Density, refractive index at 589 nm and volume per atom across crystals of 5 elements

Calculations with PBEsol in GPAW gave the density, refractive index at 589 nm and volume per atom listed here. The table holds 7 crystals of 5 elements.

```
crystal	structure	density (g/cm³)	refractive index at 589 nm	volume per atom (Å³)
Mg4GaInAg2S8	Amm2	3.5	2.8	22.49
ZnCuAgSiSe4	I-4	5.4	3.1	22.19
Cu2HgGeTeS3	Cm	6.0	3.2	21.54
Cu2HgGeTe2S2	Fmm2	6.3	3.2	23.63
Cu2HgGeTe3S	Cm	6.6	3.3	25.69
MgCuAgSiSe4	I-4	4.9	3.3	23.07
ZrZnCuAgSe4	I-4	5.6	4.0	23.90
```

Compare refractive index at 589 nm and volume per atom. In most cases, the crystal with the higher refractive index at 589 nm also has the larger volume per atom. The tendency does not hold for Cu2HgGeTeS3 and Mg4GaInAg2S8. The refractive index at 589 nm is 3.2 for Cu2HgGeTeS3 and 2.8 for Mg4GaInAg2S8. The volume per atom is 21.54 Å³ for Cu2HgGeTeS3 and 22.49 Å³ for Mg4GaInAg2S8, so smaller for Cu2HgGeTeS3. The refractive index at 589 nm ranges from 2.8 for Mg4GaInAg2S8 to 4.0 for ZrZnCuAgSe4. Consider the 4 crystals that contain sulfur. On average their refractive index at 589 nm is 3.1. The remaining crystals average 3.5.